The 13 point defects in crystals that contain ruthenium in the table were treated with PBEsol in the unnamed plane-wave code, and their change in volume per atom, density of states near the Fermi level and distance to the site's neighbours are given as calculated.

| crystal | crystal structure | defect | change in volume (%) | DOS within 0.4 eV of the Fermi level (states/eV per atom) | mean distance to neighbours (Å) |
|---|---|---|---|---|---|
| RuO2 | Pa-3 | 25% Bi | 13.72 | 0.59 | 2.35 |
| Sr2RuO4 | I4/mmm | Bi-doped, cell of 35 atoms | 5.18 | 0.42 | 2.18 |
| BaRuO3 | P6_3/mmc | Cl-doped, cell of 30 atoms | 3.09 | 0.66 | 2.37 |
| Ru | hcp | 6.25% Au | 1.51 | 0.89 | 2.71 |
| TiAl5Ru6 | Cmmm | In-doped, cell of 36 atoms | 1.34 | 0.76 | 2.66 |
| Ta2RuW | P4/mmm | Hf-doped, cell of 32 atoms | 0.42 | 0.53 | 2.78 |
| Co3Ru2Si5 | P4/mmm | Ni-doped, cell of 40 atoms | 0.24 | 0.51 | 2.58 |
| RuMo | WC type | W-doped, cell of 36 atoms | 0.08 | 0.93 | 2.73 |
| Mg3Sc2Ru | P4/mmm | Cd-doped, cell of 54 atoms | -0.47 | 0.46 | 3.12 |
| Sr2HfRuO6 | I4/m | Na-doped, cell of 30 atoms | -0.80 | 0.27 | 2.84 |
| CoNiRu2 | Pmmm | 12.5% Fe | -1.20 | 1.32 | 2.54 |
| CaRuO3 | P6_322 | In-doped, cell of 30 atoms | -1.49 | 0.55 | 2.25 |
| NbRu3 | P4/mmm | 16.7% Cu, −1.6% biaxial strain in the (001) plane | -1.62 | 0.94 | 2.70 |

The change in volume per atom and the density of states near the Fermi level show no clear relation in this table. At the top of the density of states near the Fermi level scale stands CoNiRu2 with 12.5% Fe with 1.32 states/eV per atom, at the bottom Na-doped Sr2HfRuO6 with 0.27 states/eV per atom.